**Computed minimum direct gap, ionisation energy and electron affinity of films with (100) faces**

All values in the table come from PBE calculations in SIESTA, and they cover the minimum direct gap, ionisation energy and electron affinity of 9 films with (100) faces. Relaxation of the structures was done earlier, with r2SCAN.

| crystal | crystal structure | film | minimum direct gap (eV) | ionisation energy (eV) | electron affinity (eV) |
|---|---|---|---|---|---|
| Cs2S3(100) | Cmc2_1 | 7.6 Å | 1.8 | 3.8 | 2.03 |
| KHF2(100) | I4/mcm | 5.5 Å | 7.5 | 8.3 | 0.79 |
| ZnHg2TeS2(100) | Imm2 | 6.4 Å | 1.6 | 5.5 | 3.97 |
| Rb2SiI5Br(100) | I4mm | 15.8 Å | 0.4 | 5.4 | 4.96 |
| ScIn2N3(100) | Cmc2_1 | 10.7 Å | 1.4 | 5.3 | 4.03 |
| LaTaSiGeO8(100) | I-4m2 | 3.5 Å | 1.8 | 6.5 | 4.66 |
| BaZrO3(100) | I4/mcm | 9.0 Å | 3.7 | 5.6 | 1.95 |
| ZrGeO4(100) | Cmmm | 9.8 Å | 0.5 | 7.4 | 6.90 |
| Zn5TeSe2S2(100) | Imm2 | 4.0 Å | 2.3 | 5.1 | 2.74 |

Broadly speaking, a crystal with a larger electron affinity has a smaller minimum direct gap, but the pattern is not strict. LaTaSiGeO8(100) doesn't follow this. Its electron affinity is larger than that of ZnHg2TeS2(100) (4.66 eV against 3.97 eV), yet its minimum direct gap, 1.8 eV, is larger than the 1.6 eV of ZnHg2TeS2(100). ZrGeO4(100) has the largest electron affinity in the table, at 6.90 eV, and KHF2(100) the smallest, at 0.79 eV.